## Point defects in crystals that contain tin, computed outward shift of the neighbours, defect formation energy and maximum shift of a host atom

The table below lists the outward shift of the neighbours, defect formation energy and maximum shift of a host atom of 14 point defects in crystals that contain tin, calculated with SevenNet-l3i5 in SevenNet.

| crystal | crystal structure | defect | mean outward shift of neighbours (Å) | defect formation energy (eV) | max. shift of a host atom (Å) |
|---|---|---|---|---|---|
| Si7Sn5 | P3m1 | Sn vacancy (site 5 of 5), cell of 35 atoms | -0.537 | 2.4 | 0.55 |
| CuSnF6 | P-1 | Cu vacancy, cell of 31 atoms | 0.130 | 4.3 | 0.25 |
| Si3GeSnC3 | P3m1 | C-on-Si antisite (site 1 of 3), cell of 32 atoms | -0.104 | 3.2 | 0.56 |
| Sn | fcc | Sn vacancy, cell of 26 atoms | -0.054 | 0.3 | 0.05 |
| SnPbSe2 | P4/nmm | Sn-on-Pb antisite, cell of 32 atoms | -0.036 | 0.3 | 0.10 |
| Si4Ge3Sn4C5 | Pm | Si vacancy (site 2 of 4), cell of 31 atoms | 0.064 | 0.9 | 2.40 |
| ZnSnAsP | R3m | Zn-on-P antisite, cell of 28 atoms | 0.044 | 0.8 | 0.34 |
| Si4Sn | Cm | Sn vacancy (site 1 of 2), cell of 29 atoms | -0.446 | 2.2 | 0.58 |
| SiGe4Sn | P3m1 | Sn-on-Si antisite, cell of 54 atoms | 0.185 | -0.1 | 0.19 |
| TiSnO4 | Pmn2_1 | O vacancy (next to 2 Sn and 1 Ti), cell of 23 atoms | -0.005 | 3.9 | 0.21 |
| Si4SnC5 | Cm | Si vacancy (site 4 of 4), cell of 29 atoms | 0.207 | 7.0 | 0.31 |
| Cu3AuSn2Bi2 | P3m1 | Sn-on-Au antisite, cell of 32 atoms | 0.120 | 0.7 | 0.18 |
| Ge2SnN4 | P2_1/m | Ge vacancy (site 1 of 2), cell of 27 atoms | 0.099 | 8.9 | 0.56 |
| Si2GeSn | P-4m2 | Ge-on-Si antisite, cell of 32 atoms | 0.055 | -0.4 | 0.08 |

The outward shift of the neighbours ranges from -0.537 Å for the Sn vacancy in Si7Sn5 to 0.207 Å for the Si vacancy in Si4SnC5. The maximum shift of a host atom and the outward shift of the neighbours do not appear to be related in any clear way here. The Sn vacancy in Si7Sn5 and the Ge vacancy in Ge2SnN4 have nearly the same maximum shift of a host atom (0.55 Å and 0.56 Å) but clearly different values of the outward shift of the neighbours (-0.537 Å and 0.099 Å).

Only neutral defects are considered, and the pure elements serve as the reservoir for the atoms exchanged.